## Computed values of band gaps for crystals of two elements

For 11 crystals of two elements, the band gaps were calculated with DD-r2SCANH, using VASP 6.6.1, and are given below. The geometries used here came from an earlier relaxation with HSE06+D3. The mean atomic mass was obtained from the formula of each crystal, not from the calculations.

| crystal | structure | band gap (eV) | mean atomic mass (u) |
|---|---|---|---|
| Te2C | rutile | 2.5 | 89 |
| NiO2 | CdI2 type | 2.4 | 30 |
| GaSe | P-6m2 | 2.2 | 74 |
| CO2 | P4_2/mnm | 11.9 | 15 |
| Se2C | Cmce | 4.3 | 57 |
| SnSe2 | CdI2 type | 1.6 | 92 |
| CO2 | Pbcn | 12.0 | 15 |
| Se2C | Pbcn | 4.3 | 57 |
| WSe2 | P6_3/mmc | 1.5 | 114 |
| Se2C | Pa-3 | 4.9 | 57 |
| CO2 | Pnma | 12.0 | 15 |

The 4 crystals that contain oxygen had a mean band gap of 9.6 eV, the others one of 3.0 eV. In most cases, a higher mean atomic mass went with a smaller band gap. One counterexample was Se2C (Cmce), whose mean atomic mass of 57 u was higher than that of NiO2, at 30 u. Its band gap, 4.3 eV, was nevertheless larger than the 2.4 eV found for NiO2.